**Gap between filled and empty levels and outward shift of the neighbours for a set of oxygen vacancies**

The following 14 oxygen vacancies are listed with their gap between filled and empty levels and outward shift of the neighbours, as calculated with PBE in the program VASP.

```
crystal     crystal structure                                                     defect  gap between filled and empty levels (eV)  mean outward shift of neighbours (Å)
ZnH2O2                      –                         O vacancy, sheet, cell of 34 atoms                                     2.368                                -1.147
AlIn2Cu3O6               C2/m  O vacancy (next to 2 Al, 1 Cu and 1 In), cell of 35 atoms                                     1.105                                -0.053
Li4VSbO6                   C2                  O vacancy (site 2 of 3), cell of 35 atoms                                     0.165                                 0.093
Na2NbSbO6                  R3                  O vacancy (3-fold site), cell of 39 atoms                                     1.824                                 0.115
Zr2HfSiO8                 I-4                  O vacancy (3-fold site), cell of 23 atoms                                     1.246                                -0.055
KNiP3O9                    R3                  O vacancy (site 3 of 3), cell of 27 atoms                                     1.164                                -0.181
TiTaGaO6               P4_2nm                  O vacancy (site 2 of 3), cell of 35 atoms                                     0.989                                -0.131
ZrHf2TiO8                Pmm2                  O vacancy (site 8 of 8), cell of 23 atoms                                     0.000                                 0.011
MgZn5O6                  P3m1                  O vacancy (site 6 of 6), cell of 35 atoms                                     0.581                                -0.069
Zr2SiGeO8                Cmm2                  O vacancy (site 2 of 4), cell of 23 atoms                                     1.807                                -0.048
HfGeSn2O8                Cmm2                  O vacancy (site 3 of 4), cell of 23 atoms                                     1.944                                -0.152
BAsO4                     I-4                                O vacancy, cell of 29 atoms                                     2.984                                 0.452
ZrO2                 P4_2/mnm                                O vacancy, cell of 23 atoms                                     0.634                                 0.003
Si3GeO8                  C2/m                  O vacancy (site 1 of 3), cell of 35 atoms                                     3.224                                -0.037
```

The largest gap between filled and empty levels in the table belongs to the O vacancy in Si3GeO8 (3.224 eV), the smallest to the O vacancy in ZrHf2TiO8 (0.000 eV). No consistent pattern links the gap between filled and empty levels to the outward shift of the neighbours in these data. On average, the gap between filled and empty levels is 2.325 eV for the 3 crystals that contain germanium and 1.187 eV for the rest.